Films that contain hafnium and their band gap, electron affinity and surface energy

The band gap, electron affinity and surface energy shown here for 8 films that contain hafnium were obtained by calculation, with PBEsol as the method and CP2K 2026.2 as the program.

| crystal | crystal structure | film | band gap (eV) | electron affinity (eV) | surface energy (J/m²) |
|---|---|---|---|---|---|
| BaSrHfTiO6(100) | I-4 | 11.4 Å | 2.81 | 3.400 | 1.267 |
| Ba2HfO4(001) | I4/mmm | 6.7 Å | 2.87 | 0.798 | 0.565 |
| Hf3TiO8(010) | Immm | 10.0 Å | 2.26 | 5.176 | 1.206 |
| Cs2HfS3(010) | P2_1/m | 3.9 Å | 2.42 | 1.994 | 0.187 |
| HfWN2O2(010) | Pc | 10.1 Å | 2.13 | 5.286 | 0.676 |
| HfGeO4(100) | Cmmm | 6.5 Å | 1.48 | 6.535 | 0.783 |
| HfTiO4(100) | C2/m | 10.1 Å | 2.20 | 3.744 | 1.173 |
| ZrHfO4(010) | Pc | 5.2 Å | 3.86 | 3.581 | 1.396 |

Of all the crystals listed, HfGeO4(100) has the largest electron affinity (6.535 eV) and Ba2HfO4(001) the smallest (0.798 eV). As a rule, though not a strict one, the crystals with a larger electron affinity are those with a smaller band gap. ZrHfO4(010) does not fit this tendency: its electron affinity is larger than that of Cs2HfS3(010) (3.581 eV against 1.994 eV), yet its band gap is larger (3.86 eV against 2.42 eV).